### Crystals of space group P1: effective electron masses

Below you'll find effective electron masses for 14 crystals of space group P1. These are calculated values (PBE, run in GPAW 26.7.0). For the geometries, I used structures that had already been relaxed with PBEsol, a different method. The mean atomic mass doesn't come out of the calculations at all. It is fixed by the formula.

| crystal | mean atomic mass (u) | electron mass (mₑ) |
|---|---|---|
| SiO2 | 20.0 | 1.8 |
| SiGeC2O8 | 21.1 | 1.6 |
| Y2TaNbO8 | 48.3 | 1.5 |
| GeCO4 | 24.8 | 1.2 |
| SiGe2SnO8 | 35.0 | 1.0 |
| SiGe2CN4O2 | 27.3 | 0.6 |
| BaSrCd2As4O14 | 44.2 | 0.4 |
| Mg4HfSi2SnN8 | 35.2 | 0.3 |
| ScAlGa4In2O12 | 38.6 | 0.3 |
| AlGaIn2S6 | 51.9 | 0.3 |
| AlGa10InAs2P10 | 54.1 | 0.2 |
| AlGaIn2Te6 | 109.2 | 0.2 |
| AlGaIn2Se6 | 80.0 | 0.2 |
| Al3Ga2InAs4P2 | 58.1 | 0.1 |

The effective electron mass ranges from 0.1 mₑ for Al3Ga2InAs4P2 up to 1.8 mₑ for SiO2. The mean atomic mass and the effective electron mass tend to move in opposite directions here. Where the mean atomic mass is higher, the effective electron mass is usually smaller.

It doesn't hold for Y2TaNbO8 and SiGe2CN4O2. With 48.3 u against 27.3 u, Y2TaNbO8 has the higher mean atomic mass of the two, yet its effective electron mass (1.5 mₑ) is larger than that of SiGe2CN4O2 (0.6 mₑ). Likewise for BaSrCd2As4O14 and Mg4HfSi2SnN8, the mean atomic mass is higher for BaSrCd2As4O14 (44.2 u, compared with 35.2 u for Mg4HfSi2SnN8), and still the effective electron mass of BaSrCd2As4O14 is larger (0.4 mₑ, compared with 0.3 mₑ). Averaged over the 6 crystals that contain indium, the effective electron mass is 0.2 mₑ, compared with 1.1 mₑ for the others.